Results for crystals that contain oxygen: band gaps

Here we have 9 crystals that contain oxygen. Their band gaps were computed with WC, using ABINIT. The geometries come from an earlier relaxation with PBE. The mean atomic mass simply comes from the formula and is not an output of the calculations.

```
crystal       structure  mean atomic mass (u)  band gap (eV)
SiO2             P3_221                  20.0          5.685
CaTiO3             Amm2                  27.2          2.301
CeSO       half-Heusler                  62.7          1.099
YPO4           I4_1/amd                  30.6          5.830
LiSn2SbO6            R3                  46.2          1.395
YTaNbAlO8            P2                  43.1          3.349
Nb3WO8             P2/m                  49.2          0.000
CuAgN2O4             Cm                  32.9          1.505
LiNbO3              R3c                  29.6          3.490
```

The mean atomic mass and the band gap tend to move in opposite directions: where the mean atomic mass is higher, the band gap is mostly smaller. The tendency does not hold for YPO4 compared with CaTiO3. Although the mean atomic mass of YPO4 is higher, at 30.6 u against 27.2 u, its band gap of 5.830 eV is larger than the 2.301 eV of CaTiO3. The band gap runs from 0.000 eV for Nb3WO8 up to 5.830 eV for YPO4.